**Calculated minimum direct gap and ionisation energy of films that contain caesium**

We calculate the minimum direct gap and ionisation energy of 7 films that contain caesium. We use PBEsol and run the calculations in VASP. The table below shows the results. The crystal structures come from an earlier relaxation with PBE.

| crystal | crystal structure | film | minimum direct gap (eV) | ionisation energy (eV) |
|---|---|---|---|---|
| Cs2SnI6(111) | Fm-3m | 7.0 Å | 0.672 | 5.8 |
| CsAu(110) | CsCl type | 12.4 Å | 1.431 | 3.8 |
| CsH(110) | CsCl type | 5.4 Å | 2.650 | 2.9 |
| Cs2TeCl6(111) | Fm-3m | 6.2 Å | 3.032 | 6.1 |
| CsTlBrCl(110) | P4mm | 13.7 Å | 3.255 | 5.2 |
| Cs2BrCl(10-10) | R-3m | 5.9 Å | 3.963 | 5.4 |
| CsCl(110) | rock salt | 22.5 Å | 4.190 | 5.5 |

The minimum direct gap neither rises nor falls in any clear way with the ionisation energy here. CsH(110) shows the lowest ionisation energy, 2.9 eV. Cs2TeCl6(111) shows the highest, 6.1 eV. The 4 crystals that contain chlorine have a mean ionisation energy of 5.5 eV. The others have a mean of 4.2 eV.